Data brief: minimum direct gap and electron affinity of films with (110) faces

The table lists minimum direct gap and electron affinity for 8 films with (110) faces. All values were calculated with PBEsol in VASP 6.6.1. All crystal structures come from an earlier relaxation with PBE.

| crystal | crystal structure | film | minimum direct gap (eV) | electron affinity (eV) |
|---|---|---|---|---|
| InBi(110) | zinc blende | 9.7 Å | 0.2 | 4.02 |
| YSc2GaN4(110) | – | 10 Å, Ga at the surface | 0.2 | 4.56 |
| HfSiO4(110) | F-43m | 8.7 Å | 0.8 | 5.13 |
| ScAlN2(110) | P4/mmm | 4.3 Å | 1.0 | 2.57 |
| SnSiO4(110) | I4_1/amd | 4.6 Å | 1.7 | 6.21 |
| Cd2As2O7(110) | C2/m | 11.1 Å | 1.9 | 5.58 |
| Pb2ClOF(110) | Cmme | 10.6 Å | 2.7 | 3.05 |
| AlHO2(110) | Pnma | 4.1 Å | 3.9 | 2.71 |

Knowing the electron affinity of a crystal here says little about its minimum direct gap. Of the crystals listed, 5 contain oxygen. On average, their minimum direct gap is 2.2 eV. For the others it is 0.5 eV.